Maximum shift of a host atom and defect formation energy, carbon interstitials

19 carbon interstitials. Columns: maximum shift of a host atom and defect formation energy. Values calculated with PET-OMat-S, run in UPET 0.3.1.

```
crystal     crystal structure                            defect  max. shift of a host atom (Å)  defect formation energy (eV)
Cr4AlCuSe8              F-43m  C interstitial, cell of 29 atoms                           0.76                           3.8
Zr3Au                   Pm-3n  C interstitial, cell of 33 atoms                           0.36                           1.2
CoNiSi4                P4/mmm  C interstitial, cell of 25 atoms                           0.37                           3.8
Ru                        hcp  C interstitial, cell of 37 atoms                           0.10                           1.8
ZrTaC2                   C2/m  C interstitial, cell of 33 atoms                           0.34                           4.3
Nb6C5N                  P-31m  C interstitial, cell of 37 atoms                           0.35                           3.8
Ca4In2N              I4_1/amd  C interstitial, cell of 29 atoms                           0.79                           1.8
Au                        hcp  C interstitial, cell of 37 atoms                           0.10                           3.7
BaPtP                   P2_13  C interstitial, cell of 25 atoms                           0.65                           2.3
SiC                       R3m  C interstitial, cell of 41 atoms                           0.65                           6.4
Si5C3                   P-43m  C interstitial, cell of 33 atoms                           0.67                           1.7
Nb3Ge                   Pm-3n  C interstitial, cell of 33 atoms                           0.55                           1.4
CaMg14Mn                 Amm2  C interstitial, cell of 33 atoms                           0.29                           0.6
Zr3CN                     R-3  C interstitial, cell of 31 atoms                           0.14                          −1.3
Hf4CN3                 I4/mmm  C interstitial, cell of 33 atoms                           1.40                           4.5
CuAgRu                   I4mm  C interstitial, cell of 28 atoms                           0.25                           3.5
La2C3                   I-43d  C interstitial, cell of 41 atoms                           0.34                           3.4
Ti2CO                    R-3m  C interstitial, cell of 29 atoms                           0.38                           4.4
Ag                        fcc  C interstitial, cell of 28 atoms                           0.09                           3.8
```

Range of maximum shift of a host atom: from 0.09 Å for the C interstitial in Ag to 1.40 Å for the C interstitial in Hf4CN3. The table gives no clear link between maximum shift of a host atom and defect formation energy.

The defects considered carry no charge, and their energies assume atoms exchanged with the pure elements.